Calculated outward shift of the neighbours, maximum gap near the Fermi level and maximum shift of a host atom of point defects in crystals that contain selenium

Calculations with LDA in CP2K 2026.2 provided the outward shift of the neighbours, maximum gap near the Fermi level and maximum shift of a host atom of 10 point defects in crystals that contain selenium, which are presented in the following table.

| crystal | crystal structure | defect | mean outward shift of neighbours (Å) | max. gap near the Fermi level (eV) | max. shift of a host atom (Å) |
|---|---|---|---|---|---|
| MoTeSe | P-6m2 | Te-on-Mo antisite (next to 6 Se), cell of 24 atoms | 0.16 | 0.4 | 0.176 |
| Sb2TeSeS | R3m | Te-on-S antisite, cell of 35 atoms | 0.14 | 0.3 | 0.151 |
| Pb2TeSe | R-3m | Te-on-Se antisite, cell of 28 atoms | 0.10 | 0.3 | 0.111 |
| In2Cu2SeS3 | C2 | S vacancy (site 1 of 2), cell of 31 atoms | 0.06 | 0.3 | 0.596 |
| Mo4Te2Se5S | Pm | S-on-Te antisite (site 1 of 2), cell of 24 atoms | -0.05 | 0.5 | 0.058 |
| Cd5Te4Se | R3m | Cd vacancy (site 3 of 5), cell of 29 atoms | -0.12 | 0.8 | 0.423 |
| Mg4Te3Se | P3m1 | Mg vacancy (site 2 of 4), −1% biaxial strain in the (0001) plane, cell of 31 atoms | -0.32 | 1.5 | 0.393 |
| InSe | R3m | Se vacancy (site 1 of 2), cell of 27 atoms | -0.33 | 0.6 | 0.381 |
| Zn3SeS2 | P3m1 | Se vacancy (site 2 of 2), cell of 35 atoms | -0.46 | 1.4 | 0.584 |
| CdSbSe3 | – | Sb vacancy, sheet, cell of 29 atoms | -0.61 | 0.5 | 1.331 |

Crystals with a larger maximum gap near the Fermi level tend to have a smaller outward shift of the neighbours, although the trend is not without exceptions. The Mg vacancy in Mg4Te3Se and the Sb vacancy in CdSbSe3 go against this tendency. The Mg vacancy in Mg4Te3Se has the larger maximum gap near the Fermi level of the two (1.5 eV against 0.5 eV). Yet its outward shift of the neighbours is larger: -0.32 Å against -0.61 Å.